# Worked example: volume per atom and maximum zone-centre phonon frequency without LO shift of crystals that contain sulfur

This table gives calculated values of volume per atom and maximum zone-centre phonon frequency without LO shift for 8 crystals that contain sulfur. The calculations were done with LDA in SIESTA 5.4.2.

| crystal | structure | volume per atom (Å³) | max. phonon at Γ, no LO shift (cm⁻¹) |
|---|---|---|---|
| VS2 | CdI2 type | 15.45 | 450.5 |
| Ga2SeS | P-6m2 | 22.26 | 353.0 |
| Mg2SeS | R3m | 24.11 | 349.6 |
| ZnCd2SeS2 | I-4m2 | 23.31 | 310.2 |
| MoSnSe2S2 | P-6m2 | 20.47 | 363.1 |
| Zn4Te2SeS | P-42m | 23.34 | 308.6 |
| TaSbS4 | Cm | 20.61 | 376.4 |
| NbS2 | CdI2 type | 17.66 | 408.1 |

The maximum zone-centre phonon frequency without LO shift ranges from 308.6 cm⁻¹ for Zn4Te2SeS up to 450.5 cm⁻¹ for VS2. In most cases, a crystal whose maximum zone-centre phonon frequency without LO shift is higher has a smaller volume per atom. Not every pair follows this. The volume per atom of Mg2SeS (24.11 Å³) is larger than that of ZnCd2SeS2 (23.31 Å³), even though Mg2SeS has a higher maximum zone-centre phonon frequency without LO shift, 349.6 cm⁻¹ against 310.2 cm⁻¹. If we pick out the 5 crystals that contain selenium, their average maximum zone-centre phonon frequency without LO shift is 336.9 cm⁻¹. For the others, it is 411.7 cm⁻¹.